**Density and minimum optical phonon frequency for a set of crystals of four elements**

For 17 crystals of four elements, the density and minimum optical phonon frequency were computed with PET-MAD-S 1.6, using UPET. The results are given in the table.

```
crystal	structure	density (g/cm³)	min. optical phonon at Γ (cm⁻¹)
CsKCa2As2	Pmmm	2.902	26.4
Ti2MoSnS8	C2/m	3.782	63.1
ScCuNF	P3m1	4.056	-122.9
SrLa2P2Cl2	Cc	4.413	51.8
KInAg2F6	Fm-3m	4.575	-159.0
BaCaCd2Si2	Pmm2	4.652	60.7
Ti2VSiC2	P6_3mc	4.798	96.0
AlGaInAs3	Imm2	4.902	62.6
CaZrSi2Sb2	Imm2	4.973	-72.6
ZrTiMoSi6	P2	5.149	154.8
Si3Ge2PbC2	Cm	5.177	35.8
In6SbAs2P3	P31m	5.202	48.8
In3SbAsP	P3m1	5.364	37.6
Be3CdHgSe5	Imm2	5.689	30.1
Al2In4SbN5	Cm	5.743	-59.0
Ga2Ag2Te3Se	Fmm2	6.664	-55.9
Zr2HfNbSi4	Pmmm	6.721	-103.6
```

Sorting the table by density does not bring the minimum optical phonon frequency into any recognizable order. The mean density is 4.176 g/cm³ for the 3 crystals that contain calcium and 5.160 g/cm³ for all others.

A word on the phonon frequencies listed here: by convention a negative value stands for an imaginary frequency, and any such value shows that the structure is unstable in this form.